Table of minimum direct gaps for crystals of three elements

I calculated the minimum direct gaps of 10 crystals of three elements with PBE, using FLEUR MaX-R8.1, and collect the results in the table below. I took the crystal structures from earlier relaxations performed with PBEsol. Unlike the other columns, the mean atomic mass is not a result of the calculations but is fixed by the formula.

| crystal | minimum direct gap (eV) | mean atomic mass (u) |
|---|---|---|
| CaInAs (P3m1) | 0.7 | 77 |
| ZrNiGe (half-Heusler) | 1.0 | 74 |
| FeSeS (Pmn2_1) | 1.1 | 56 |
| Al2SnO5 (Cmcm) | 3.4 | 32 |
| Cd2PI (P3m1) | 0.1 | 96 |
| AlAgS2 (I-42d) | 1.9 | 50 |
| Zn4Se3S (P-43m) | 1.5 | 66 |
| KCu3O2 (R-3m) | 1.5 | 44 |
| AlGaO3 (R-3c) | 3.1 | 29 |
| Al2InN3 (P3m1) | 1.2 | 35 |

Crystals with a larger minimum direct gap tend to have a lower mean atomic mass, although the trend is not strict. An exception is AlAgS2: its minimum direct gap of 1.9 eV is larger than that of Al2InN3 (1.2 eV), but its mean atomic mass is higher, 50 u compared with 35 u. In this set, the minimum direct gap is largest for Al2SnO5 and smallest for Cd2PI, at 3.4 eV and 0.1 eV respectively. Averaged over the 3 crystals that contain oxygen, the minimum direct gap is 2.7 eV. For the other crystals the mean is 1.1 eV.